## Crystals that contain yttrium: calculated formation energy and volume per atom

This table collects the calculated formation energy and volume per atom of 11 crystals that contain yttrium. UPET serves for all calculations, which use PET-OMat-S.

| crystal | formation energy (eV/atom) | volume per atom (Å³) |
|---|---|---|
| YSc2AlN4 (C2/m) | -1.589 | 11.7 |
| CaY2Se4 (P2/m) | -1.932 | 28.8 |
| YPt (Pnma) | -1.261 | 22.3 |
| LaY (R-3m) | 0.008 | 34.5 |
| YPt2Si2 (P4/nmm) | -1.100 | 17.4 |
| YHg (rock salt) | -0.275 | 29.3 |
| YAlN2 (R3m) | -1.220 | 14.5 |
| YScN2 (P4/mmm) | -1.798 | 13.2 |
| YIn7N8 (P4/mmm) | 0.001 | 13.3 |
| YB12 (Fm-3m) | -0.225 | 8.1 |
| Y2ScInN4 (P2/m) | -1.289 | 13.5 |

LaY has the largest volume per atom in the table (34.5 Å³), and YB12 has the smallest volume per atom (8.1 Å³). Across the table, the formation energy gives no clear indication of the volume per atom. The 5 crystals that contain nitrogen have a mean volume per atom of 13.2 Å³, and the remaining ones a mean volume per atom of 23.4 Å³.